How crystals that contain zinc compare in formation energy and band gap

For 13 crystals that contain zinc, we calculated the formation energy and band gap. The calculations used PBE+D3(BJ) and were carried out in VASP 6.6.1. The mean atomic mass is not a computed result. It follows directly from each formula.

```
crystal	structure	formation energy (eV/atom)	mean atomic mass (u)	band gap (eV)
MgZnGe4O10	Amm2	-1.754	33.76	1.623
CaZnSn2O4	I4mm	-1.620	50.86	1.585
ZnPO3	R3	-1.526	28.87	1.886
ZnCdCl4	P2/m	-1.169	53.27	3.689
ZnSe	NiAs type	-0.405	72.18	0.000
MnZnPCl	R3m	-0.343	46.69	0.000
Zn2NCl	P3m1	-0.303	45.05	0.000
ZnCdAsCl	R3m	-0.267	72.04	0.000
ZnCdAsBr	R3m	-0.265	83.15	0.000
ZnCdAsI	R3m	-0.242	94.90	0.000
MgZnS10	C2/m	-0.195	34.19	0.871
ZnTe	rock salt	-0.173	96.49	0.000
ZnSe3N	C2/m	0.261	63.26	0.000
```

At the top of the formation energy scale sits ZnSe3N, with 0.261 eV/atom. At the bottom sits MgZnGe4O10, with −1.754 eV/atom. There is a clear tendency here. The formation energy is usually lower when the band gap is larger. The tendency does not hold for MgZnS10 and ZnSe. Of the two, MgZnS10 has the larger band gap, at 0.871 eV compared with 0.000 eV. But its formation energy of −0.195 eV/atom is higher than the −0.405 eV/atom of ZnSe. In ZnCdAsCl −0.267 eV/atom, ZnCdAsBr −0.265 eV/atom, ZnCdAsI −0.242 eV/atom, a single element moves down its group. The formation energy climbs steadily along the way.

With PBE+D3(BJ), calculated band gaps are usually smaller than those found in measurements.